### Table of calculated density and maximum zone-centre phonon frequency without LO shift: crystals that contain indium

The table collects the calculated density and maximum zone-centre phonon frequency without LO shift of 9 crystals that contain indium, obtained with PBE+D3(BJ) as implemented in GPAW.

| crystal | density (g/cm³) | max. phonon at Γ, no LO shift (cm⁻¹) |
|---|---|---|
| GaInAs2 (R3m) | 5.39 | 251.29 |
| GaIn3Se4 (Cm) | 5.43 | 257.94 |
| GaInTe2 (R3m) | 5.66 | 244.40 |
| In3AsP2 (I-4m2) | 5.05 | 318.58 |
| Li3In (Fm-3m) | 3.33 | 379.79 |
| InAs (wurtzite) | 5.54 | 212.91 |
| InSe (R3m) | 5.54 | 224.15 |
| InSb (wurtzite) | 5.65 | 175.67 |
| GaInTe2 (P6_3mc) | 5.64 | 247.22 |

In most cases, the density is lower where the maximum zone-centre phonon frequency without LO shift is higher. The tendency does not hold for GaInTe2 (R3m) and InAs. With a maximum zone-centre phonon frequency without LO shift of 244.40 cm⁻¹, GaInTe2 (R3m) exceeds InAs (212.91 cm⁻¹), but its density, 5.66 g/cm³, is higher than that of InAs, 5.54 g/cm³. The highest density in the table is found for GaInTe2 (R3m) (5.66 g/cm³), and the lowest density for Li3In (3.33 g/cm³).